Crystals that contain scandium, Young's modulus, maximum zone-centre phonon frequency without LO shift, longitudinal speed of sound and Poisson's ratio

This table lists the Young's modulus, maximum zone-centre phonon frequency without LO shift, longitudinal speed of sound and Poisson's ratio of 19 crystals that contain scandium, which I calculated with PBE in the unnamed plane-wave code.

| crystal | Young's modulus (GPa) | max. phonon at Γ, no LO shift (cm⁻¹) | longitudinal speed of sound (km/s) | Poisson's ratio |
|---|---|---|---|---|
| Sc4AlN5 (I4/mmm) | 370 | 743 | 9.870 | 0.1925 |
| YSc4N5 (R-3m) | 342 | 611 | 9.028 | 0.1967 |
| YSc4N5 (C2/m) | 339 | 601 | 8.999 | 0.1956 |
| Sc2CN (P4/mmm) | 274 | 505 | 8.997 | 0.2360 |
| KScTi2O6 (Fm-3m) | 247 | 860 | 8.840 | 0.2691 |
| ScAlO3 (R3c) | 250 | 678 | 8.839 | 0.2674 |
| Sc8Al2GaInN12 (P-1) | 313 | 685 | 8.741 | 0.2396 |
| Sc5InN6 (P2/m) | 328 | 623 | 8.631 | 0.2153 |
| ScAlGa2O6 (R3) | 228 | 657 | 7.827 | 0.3016 |
| ScAlGa2N4 (P-42m) | 195 | 679 | 7.607 | 0.3026 |
| Sc3In2N5 (I4/mmm) | 293 | 608 | 7.560 | 0.2300 |
| LaScSi2O7 (C2) | 146 | 930 | 7.118 | 0.3156 |
| ScAlIn2N4 (Cm) | 154 | 630 | 6.460 | 0.3171 |
| Sc3Ru2 (P6_3/m) | 84 | 378 | 5.069 | 0.3640 |
| ScTaCo2 (P4/mmm) | 168 | 257 | 4.933 | 0.3060 |
| Lu3ScS4 (Pm-3m) | 119 | 297 | 4.622 | 0.3037 |
| La3ScGe3 (P-6m2) | 69 | 242 | 4.039 | 0.2938 |
| CsScMo2O8 (P-3m1) | 37 | 951 | 3.629 | 0.2321 |
| LuScPt2Bi2 (R3m) | 106 | 207 | 3.547 | 0.3131 |

The Young's modulus ranges from 37 GPa for CsScMo2O8 up to 370 GPa for Sc4AlN5. On the whole, a higher longitudinal speed of sound goes with a higher Young's modulus in this table.

Against this tendency, the Young's modulus of Sc2CN (274 GPa) is lower than that of Sc5InN6 (328 GPa), although Sc2CN has a higher longitudinal speed of sound (8.997 km/s against 8.631 km/s). The 9 crystals that contain nitrogen have a mean Young's modulus of 290 GPa, the others one of 145 GPa.